For 7 crystals that contain arsenic, I calculated density and mean nearest-neighbour distance with MACE-MPA-0 in MACE, and the table collects them.

\begin{tabular}{lrr}
\hline
crystal & density (g/cm³) & mean nearest-neighbour distance (Å) \\
\hline
In4SbAs2P (I-4) & 5.219 & 2.6538 \\
Ti2AlAs (Imm2) & 4.985 & 2.5882 \\
Ta4AsP3 (Cm) & 11.586 & 2.5212 \\
Ga5InAs6 (Cm) & 5.122 & 2.4987 \\
Al2Ga5SbAs6 (R3m) & 4.722 & 2.4952 \\
Al2Ga5InAs8 (Cm) & 4.774 & 2.4882 \\
AlB3As2N2 (R3m) & 4.409 & 1.8460 \\
\hline
\end{tabular}

In general, a larger mean nearest-neighbour distance comes with a higher density in this table. In4SbAs2P goes against this: its mean nearest-neighbour distance is larger than that of Ta4AsP3 (2.6538 Å against 2.5212 Å), yet its density is lower, 5.219 g/cm³ against 11.586 g/cm³.